Band gap, ionisation energy, electron affinity and surface energy of films that contain oxygen

For this part of the report we calculated the band gap, ionisation energy, electron affinity and surface energy of 18 films that contain oxygen using PBE in Quantum ESPRESSO, and the results are collected in the table.

```
crystal           crystal structure    film  band gap (eV)  ionisation energy (eV)  electron affinity (eV)  surface energy (J/m²)
SiO2(100)                  P4_2/mnm  10.6 Å          4.591                     8.6                    4.02                    1.0
Li2TaNbO6(11-20)                R-3  10.4 Å          3.245                     6.8                    3.57                    0.8
SiGeN2O(100)                   P2_1  19.3 Å          2.940                     6.8                    3.82                    1.6
LiPbIO(010)                    C2/m   6.1 Å          2.837                     5.6                    2.81                    0.2
PbAs2O6(11-20)                P-31m  10.0 Å          2.819                     7.3                    4.45                    0.5
YNbO4(100)                     P2_1   5.2 Å          2.794                     6.8                    4.00                    0.8
Ba2HfO4(001)                 I4/mmm  20.4 Å          2.776                     3.7                    0.93                    0.5
Li2AlGaO4(010)                 C2/m   7.2 Å          2.577                     5.8                    3.24                    1.6
ZnBeO2(11-20)                  P3m1   7.4 Å          2.469                     6.0                    3.54                    0.5
ZrSO(001)                     P2_13   5.7 Å          2.337                     5.5                    3.21                    1.1
MgTi2O5(001)                   Cmcm  10.1 Å          2.227                     6.1                    3.89                    1.1
TiO2(001)                  P4_2/mnm   7.4 Å          1.536                     5.7                    4.15                    1.6
SnPbO2(11-20)                   R3m   7.6 Å          1.399                     4.6                    3.22                   −0.2
AlGaCu2O4(010)                 C2/m   5.9 Å          0.959                     4.8                    3.86                    1.0
VPO4(100)                       I-4   5.2 Å          0.742                     5.6                    4.90                    0.3
GeSnO4(100)                  Pmn2_1   7.7 Å          0.404                     6.7                    6.26                    1.6
KLaPdO3(100)                   C2/m  13.0 Å          0.334                     2.9                    2.55                    0.5
AlIn2Cu3O6(010)                C2/m  14.4 Å          0.272                     4.1                    3.88                    0.9
```

Most of the time, the crystals whose band gap is larger are also the ones whose ionisation energy is higher. One case that goes against this is Ba2HfO4(001) compared with GeSnO4(100). With a band gap of 2.776 eV against 0.404 eV, Ba2HfO4(001) has the larger band gap, but its ionisation energy of 3.7 eV is lower than the 6.7 eV of GeSnO4(100).